Lattice parameter a and minimum optical phonon frequency in a set of crystals of space group P4/nmm that contain oxygen

For 7 crystals of space group P4/nmm that contain oxygen, the lattice parameter a and minimum optical phonon frequency were obtained from LDA calculations carried out with CP2K, and the results are collected in the following table.

```
crystal  a (Å)  min. optical phonon at Γ (cm⁻¹)
GeO       3.53                           118.64
CuBiSeO   3.88                            49.53
GeSnO2    3.66                            43.89
CuSnO2    3.76                            19.46
Sb2Se2O   3.92                           -55.80
As2Se2O   3.66                          -162.25
P2Se2O    3.51                          -367.78
```

The lattice parameter a ranges from 3.51 Å for P2Se2O to 3.92 Å for Sb2Se2O. Knowing the lattice parameter a of a crystal in the table gives little indication of its minimum optical phonon frequency. Along the series P2Se2O 3.51 Å, As2Se2O 3.66 Å, Sb2Se2O 3.92 Å, which differ only in one element from the same group, the lattice parameter a becomes larger at each step.

Imaginary frequencies are listed in the table as negative numbers by convention, and their presence shows that the structure, as considered here, is not stable.